Using GPAW with LDA, the electron affinity and ionisation energy were calculated for 16 sheets that contain selenium, and the results are collected in the table below. The crystal structures used here had been relaxed beforehand with a different method, PBE+D3(BJ).

```
crystal,form,electron affinity (eV),ionisation energy (eV)
WSe2,2 layers,3.932,5.18
Zr2Se3S,single layer,5.547,5.79
WSeS,4 layers,4.650,5.40
HfSn2Se6,2 layers,5.863,6.01
HfSeS,3 layers,5.515,5.86
Sb2TeSeS,2 layers,4.836,5.38
AgBiP2Se6,2 layers,4.429,5.65
Ga2TeSe,2 layers,3.989,4.94
MgSe3N,single layer,5.595,5.70
GaInSe2,4 layers,4.897,5.49
MoSe2,5 layers,4.421,5.18
Zr2HfSe6,2 layers,5.465,5.69
Y2Te2Se,"parallel, Te over Y",5.272,5.86
Bi2Sb4Te6Se3,2 layers,4.503,4.95
PtSeS,single layer,4.668,6.08
BiSb3Te5Se,2 layers,4.734,5.04
```

Crystals with a larger electron affinity mostly have a higher ionisation energy as well, although this is a tendency and not a strict rule. An exception is MgSe3N: its electron affinity is larger than that of PtSeS (5.595 eV against 4.668 eV), yet its ionisation energy is lower (5.70 eV against 6.08 eV).